**Electron affinity, ionisation energy and minimum direct gap across films with (010) faces**

Calculated electron affinity, ionisation energy and minimum direct gap for 12 films with (010) faces. Method: SCAN. Code: VASP 6.6.1. Note on geometry. Relaxed earlier with r2SCAN, a different method.

\begin{tabular}{lrrrrr}
\hline
crystal & crystal structure & film & electron affinity (eV) & ionisation energy (eV) & minimum direct gap (eV) \\
\hline
SiGe(010) & Ama2 & 11.1 Å, H-capped & 3.624 & 4.928 & 1.304 \\
Sr3As4(010) & Fdd2 & 13.3 Å & 2.648 & 3.495 & 0.919 \\
LiInSe2(010) & Pna2\_1 & 12.6 Å & 4.061 & 6.305 & 2.244 \\
Ta2O5(010) & Cmmm & 6.6 Å & 3.611 & 5.918 & 3.368 \\
In3SbAsP(010) & Cm & 8.9 Å & 3.913 & 5.049 & 1.135 \\
CaCd2C3N6(010) & C2/m & 10.7 Å & 2.669 & 5.513 & 3.067 \\
Ge2Sb2Te5(010) & Cm & 12.0 Å & 4.139 & 4.626 & 0.547 \\
V2CdO6(010) & C2/m & 3.6 Å & 4.760 & 7.634 & 2.874 \\
Cd2HgTe2S(010) & Imm2 & 8.9 Å & 4.259 & 5.348 & 1.089 \\
TiO2(010) & Pbca & 9.2 Å & 5.276 & 8.265 & 2.995 \\
Sn2Pb3S5(010) & C2/m & 11.7 Å & 3.069 & 4.505 & 1.484 \\
Cd3SeS2(010) & Imm2 & 12.6 Å & 4.442 & 6.055 & 1.613 \\
\hline
\end{tabular}

Sorting by minimum direct gap roughly sorts by ionisation energy too. A larger minimum direct gap mostly goes with a higher ionisation energy. Ta2O5(010) is an exception with respect to V2CdO6(010). Its minimum direct gap is larger (3.368 eV against 2.874 eV), but its ionisation energy is lower (5.918 eV against 7.634 eV).